# A table of work function and mean nearest-neighbour distance for films with (001) faces

The values in the following table, the work function and mean nearest-neighbour distance of 8 films with (001) faces, were obtained from PBEsol calculations in Quantum ESPRESSO.

| crystal | crystal structure | film | work function (eV) | mean nearest-neighbour distance (Å) |
|---|---|---|---|---|
| Co2Ir(001) | – | 10 Å, Ir at the surface | 5.53 | 2.446 |
| Pd(001) | fcc | 5.8 Å | 5.25 | 2.721 |
| VNi2(001) | Immm | 11.3 Å | 5.00 | 2.474 |
| TaW2(001) | Fmmm | 20.2 Å | 4.88 | 2.719 |
| Al2CoNi(001) | P2_1 | 4.6 Å | 4.69 | 2.340 |
| CrF2(001) | P2_1/c | 11.8 Å | 4.44 | 1.962 |
| NbC(001) | rock salt | 8.9 Å | 3.67 | 2.130 |
| Ba2RuO4(001) | I4/mmm | 13.3 Å | 2.01 | 2.208 |

The mean nearest-neighbour distance and the work function largely go together: a larger mean nearest-neighbour distance usually comes with a larger work function. Not every pair fits, however. Compared with Co2Ir(001), TaW2(001) has the larger mean nearest-neighbour distance, 2.719 Å against 2.446 Å, and still its work function of 4.88 eV is smaller than the 5.53 eV of Co2Ir(001). Among these crystals, Ba2RuO4(001) has the smallest work function, 2.01 eV, and Co2Ir(001) the largest, 5.53 eV.